Listed below are 11 lead-doped crystals. For each, the change in volume per atom and distance to the site's neighbours were calculated with PBEsol, using GPAW.

| crystal | crystal structure | defect | change in volume (%) | mean distance to neighbours (Å) |
|---|---|---|---|---|
| Li5In4 | P-3m1 | Pb-doped, cell of 36 atoms | 1.0 | 3.15 |
| Li5AlAgSn | R3m | Pb-doped, cell of 32 atoms | 2.9 | 3.10 |
| CdPt3 | Cu3Au type | Pb-doped, cell of 32 atoms | 0.9 | 2.85 |
| AlGaSbAs | Pmm2 | Pb-doped, cell of 32 atoms | 2.5 | 2.82 |
| LiGaSeS | Pmn2_1 | Pb-doped, cell of 32 atoms | 2.1 | 2.79 |
| GaInAs2 | P-4m2 | Pb-doped, cell of 32 atoms | 2.6 | 2.76 |
| GaAs | zinc blende | Pb-doped, cell of 32 atoms | 2.9 | 2.72 |
| Ga3In2As5 | R3m | Pb-doped, cell of 30 atoms | 1.5 | 2.71 |
| Cu | fcc | Pb-doped, cell of 27 atoms | 4.3 | 2.65 |
| Fe3Sn | Fm-3m | Pb-doped, cell of 32 atoms | 0.7 | 2.60 |
| InCuO2 | P6_3/mmc | Pb-doped, cell of 32 atoms | 2.4 | 2.32 |

Knowing the distance to the site's neighbours of a crystal here gives no clear hint about its change in volume per atom. The largest change in volume per atom in the table belongs to Pb-doped Cu, at 4.3 %. The smallest belongs to Pb-doped Fe3Sn, at 0.7 %.